## Table of band gaps for crystals that contain sodium

For 9 crystals that contain sodium, optB88-vdW calculations in VASP yield the band gaps shown in the table. These calculations use structures previously relaxed with PBE. We take the mean atomic mass from the formula. It is not a calculation result.

```
crystal	mean atomic mass (u)	band gap (eV)
Na2NiO2 (Immm)	27.33	0.6
Na2MoO4 (Cmcm)	29.42	4.3
NaNbO2 (P6_3/mmc)	36.97	1.4
NaNbO2 (P3m1)	36.97	0.0
NaRuO2 (R-3m)	39.01	0.0
Na2WO4 (Cmcm)	41.97	4.5
NaLaRu2O6 (P4/mmm)	46.00	0.0
NaTaO3 (P4/mbm)	50.39	2.3
NaAu3S2 (C2/m)	113.00	1.0
```

The table shows no clear relation between the mean atomic mass and the band gap.